# Calculated maximum zone-centre phonon frequency without LO shift, shear modulus and density of crystals that contain tin

Calculations with SevenNet at the SevenNet-0 level yielded the maximum zone-centre phonon frequency without LO shift, shear modulus and density reported below for 7 crystals that contain tin. Some of these crystals exist only on paper, and calculations of this kind cannot show whether all of them can be made.

| crystal | max. phonon at Γ, no LO shift (cm⁻¹) | shear modulus (GPa) | density (g/cm³) |
|---|---|---|---|
| Ti2SiSnO8 (Pmmm) | 814.38 | 99 | 4.830 |
| Ge11Sn (Cm) | 202.57 | 10 | 5.120 |
| In2GeSnO7 (Cm) | 871.31 | 39 | 5.600 |
| MnSn3Te4 (Pm-3m) | 62.44 | 15 | 6.144 |
| ZnSnO3 (R32) | 617.07 | 40 | 6.478 |
| In2CuSnO6 (P-6m2) | 636.24 | 25 | 6.509 |
| NiCu4AgSn2 (Pm) | 211.20 | 23 | 9.152 |

- In general, a higher maximum zone-centre phonon frequency without LO shift goes along with a higher shear modulus in this set.
- This trend does not hold for every pair, however. Of Ge11Sn and MnSn3Te4, Ge11Sn has the higher maximum zone-centre phonon frequency without LO shift (202.57 cm⁻¹ against 62.44 cm⁻¹), yet its shear modulus (10 GPa) is lower than that of MnSn3Te4 (15 GPa).
- The shear modulus is highest for Ti2SiSnO8 (99 GPa) and lowest for Ge11Sn (10 GPa).
- For the 4 crystals that contain oxygen, the mean shear modulus amounts to 51 GPa, whereas the other crystals have a mean of 16 GPa.